A comparison of band gaps among crystals of space group P4/mmm

The table below lists the band gaps of 12 crystals of space group P4/mmm, calculated with mBJ in VASP 6.6.1. The atomic positions and cell shapes had already been relaxed with PBE, not with the method used for these calculations. Unlike the other columns, the mean atomic mass comes from the formula alone, not from the calculations.

```
crystal     mean atomic mass (u)  band gap (eV)
RbHf2AlO6                     57          4.752
LaGa2BiO6                     58          3.292
Sc2ZrPbO6                     48          1.617
LiMg6CrO8                     21          2.037
TiSiPb2O6                     59          1.879
SrTi2PbO6                     49          2.655
TiAl2PbO6                     41          0.879
HfAl2SnO6                     45          2.434
La2PN                         81          0.303
Mg2SO                         24          4.617
LiZr2SbO6                     41          2.554
Zr2HfPb3O9                    75          3.460
```

Across the table, the mean atomic mass does not follow the band gap in any obvious way.